**Computed band gaps for crystals that contain phosphorus**

Calculated band gaps for 15 crystals that contain phosphorus follow. Method: mBJ, program: VASP 6.6.1. Before this step, each structure was relaxed with r2SCAN. Mean atomic mass is not a calculated result. It follows from the formula.

\begin{tabular}{lrrr}
\hline
crystal & structure & mean atomic mass (u) & band gap (eV) \\
\hline
Ta2AsP & Cm & 116.95 & 0.00 \\
In3As2P & Cmc2\_1 & 87.55 & 0.93 \\
TaNbP2 & Imm2 & 83.95 & 0.00 \\
In4AsPN2 & I-42m & 74.15 & 0.00 \\
Nb2AsP & Cm & 72.93 & 0.00 \\
Cu3PSe4 & Pmn2\_1 & 67.19 & 0.61 \\
Ga2AsP & Pmn2\_1 & 61.34 & 2.05 \\
Al6Sb3As2P & Pm & 59.00 & 1.35 \\
SrZn2P2 & P-3m1 & 56.07 & 1.46 \\
ZnGeP2 & I-42d & 49.99 & 1.91 \\
Al5As4P & R3m & 46.56 & 2.12 \\
Ga4PN3 & Pm & 43.99 & 0.64 \\
Al3AsP2 & P-4m2 & 36.30 & 2.12 \\
LiZnP & half-Heusler & 34.43 & 2.03 \\
AlP & zinc blende & 28.98 & 2.42 \\
\hline
\end{tabular}

Averaged over the 4 crystals that contain aluminium, band gap is 2.00 eV. Over the remaining crystals it is 0.88 eV. In most pairs of crystals, the one with the larger band gap has the lower mean atomic mass. An exception: Ga2AsP has a larger band gap than Ga4PN3 (2.05 eV, 0.64 eV), while its mean atomic mass of 61.34 u is higher than the 43.99 u of Ga4PN3.